This table records the minimum direct gap, ionisation energy and electron affinity obtained for 8 sheets that contain selenium. All values were calculated with r2SCAN+rVV10 in the unnamed code. Structural relaxation had been done earlier with PBE+D3(BJ), and those structures were used as input.

```
crystal            form  minimum direct gap (eV)  ionisation energy (eV)  electron affinity (eV)
Re3Se4Cl   single layer                     1.50                    6.61                   5.293
Ga3SeS2    single layer                     2.77                    6.37                   3.697
Hf4Se3S5       3 layers                     1.02                    6.22                   5.203
Zr3HfSe8       3 layers                     0.53                    5.83                   5.300
InSe           3 layers                     1.19                    5.77                   4.615
BiSbTe2Se  single layer                     1.31                    5.45                   4.327
Ga3Te2Se   single layer                     1.88                    5.36                   3.478
Sb2Se3         2 layers                     1.11                    5.15                   4.214
```

At 2.77 eV, Ga3SeS2 showed the largest minimum direct gap of the table. Zr3HfSe8 showed the smallest minimum direct gap, at 0.53 eV. A larger minimum direct gap generally went together with a smaller electron affinity. Against this tendency, the electron affinity of Re3Se4Cl (5.293 eV) was larger than that of Sb2Se3 (4.214 eV), even though its minimum direct gap was larger (1.50 eV against 1.11 eV).